Crystals that contain barium, calculated net spin moment per atom, density of states near the Fermi level and degree of spin polarisation near the Fermi level

The table lists net spin moment per atom, density of states near the Fermi level and degree of spin polarisation near the Fermi level for 8 crystals that contain barium, calculated with PBE in Quantum ESPRESSO.

```
crystal             net moment per atom (μB)  DOS within 0.2 eV of the Fermi level (states/eV per atom)  degree of spin polarisation (%)
BaYFeCuO5 (P4mm)                        0.50                                                        0.2                                8
Ba2FeMoO6 (Fm-3m)                       0.40                                                        0.2                              100
BaRu2PbO6 (Imm2)                        0.39                                                        0.4                               42
Ba2CaOsO6 (Fm-3m)                       0.20                                                        0.5                               87
BaTi3O6 (P4/mmm)                        0.17                                                        0.4                               54
BaSrMgReO6 (F-43m)                      0.10                                                        0.4                               79
Ba2CoNiTe4 (P4mm)                       0.06                                                        0.7                                9
Ba2LiOsO6 (Fm-3m)                       0.06                                                        0.5                               42
```

Where the density of states near the Fermi level is higher, the net spin moment per atom is mostly smaller. Compared with BaSrMgReO6, Ba2CaOsO6 has the higher density of states near the Fermi level (0.5 states/eV per atom against 0.4 states/eV per atom), yet its net spin moment per atom of 0.20 μB is larger than the 0.10 μB of BaSrMgReO6.